Crystals that contain boron and their elastic constant C13 and minimum direct gap

We calculated the elastic constant C13 and minimum direct gap of 12 crystals that contain boron with LDA, using GPAW, and the results are listed below.

| crystal | structure | C13 (GPa) | minimum direct gap (eV) |
|---|---|---|---|
| GaB2SbAs2 | P3m1 | 44 | 0.17 |
| AlGaBAs3 | P3m1 | 46 | 0.32 |
| AlBAs2 | R3m | 47 | 0.67 |
| BP | P-6m2 | 0 | 0.67 |
| Al2BAs2P | I-4m2 | 68 | 0.93 |
| GaBP2 | P3m1 | 48 | 0.97 |
| CuBTe2 | I-42d | 66 | 1.08 |
| BPSe4 | I-4 | 34 | 1.37 |
| LuBSe3 | R-3c | 50 | 1.81 |
| BAs | wurtzite | 30 | 2.31 |
| BP | wurtzite | 30 | 2.73 |
| BN | wurtzite | 65 | 8.30 |

The minimum direct gap ranges from 0.17 eV for GaB2SbAs2 up to 8.30 eV for BN. Knowing the elastic constant C13 of one of these crystals tells you little about its minimum direct gap.

CuBTe2 and BN have nearly the same elastic constant C13 (66 GPa and 65 GPa), but their minimum direct gap differs clearly: 1.08 eV against 8.30 eV. Replacing one element by the next heavier member of its group lowers the minimum direct gap at each step: BN 8.30 eV, BP (wurtzite) 2.73 eV, BAs 2.31 eV.